The following table collects the calculated elastic constant C13, elastic constant C33 and bulk modulus of 11 crystals of space group I-4m2 that contain tin. The calculations were carried out in UPET 0.3.1 at the PET-MAD-S 1.6 level.

```
crystal    C13 (GPa)  C33 (GPa)  bulk modulus (GPa)
Si3Ge5Sn2         47        101                  65
Si3GeSn2          48         98                  64
Sc2SnSe4          19        111                  57
Sn4Pb             30         50                  37
Si9Sn             56        131                  81
Si5Sn             55        123                  77
Si4Ge5Sn          51        113                  72
Ge4Sn             39         87                  55
Si4SnC5          122        333                 194
LaPdRuSn2         79        119                  86
Si2GeSnC2         94        238                 130
```

Of all crystals listed, Si4SnC5 has the highest bulk modulus (194 GPa) and Sn4Pb the lowest (37 GPa). The bulk modulus and the elastic constant C13 tend to rise together across the table. Of Si3Ge5Sn2 and Si3GeSn2, it is Si3Ge5Sn2 that has the higher bulk modulus (65 GPa, against 64 GPa for Si3GeSn2). Its elastic constant C13, however, is lower: 47 GPa against 48 GPa. The 7 crystals that contain silicon have a mean bulk modulus of 98 GPa. For the remaining crystals the mean is 59 GPa.